# Calculated band gaps of crystals of space group P6_3/mmc

Calculations with PBE in Elk give the band gaps of the 8 crystals of space group P6_3/mmc listed here. The column for mean atomic mass is derived from the formula rather than from the calculations.

| crystal | band gap (eV) | mean atomic mass (u) |
|---|---|---|
| Sn | 0.0 | 119 |
| AlW4C3 | 0.0 | 100 |
| CdCu2 | 0.0 | 80 |
| LiBeBi | 0.8 | 75 |
| TiAs | 0.0 | 61 |
| LiBeSb | 1.0 | 46 |
| LiBeAs | 1.3 | 30 |
| NaLiS2 | 0.9 | 24 |

Crystals with a higher mean atomic mass tend to have a smaller band gap. LiBeBi and TiAs go against this tendency. The mean atomic mass of LiBeBi is higher (75 u against 61 u), while its band gap is larger: 0.8 eV against 0.0 eV.

The 4 crystals that contain lithium have a mean band gap of 1.0 eV, compared with 0.0 eV for the others. Along LiBeAs 1.3 eV, LiBeSb 1.0 eV, LiBeBi 0.8 eV, one element changes down a single group, and each step brings a smaller value of the band gap.

PBE usually underestimates band gaps compared with measurements.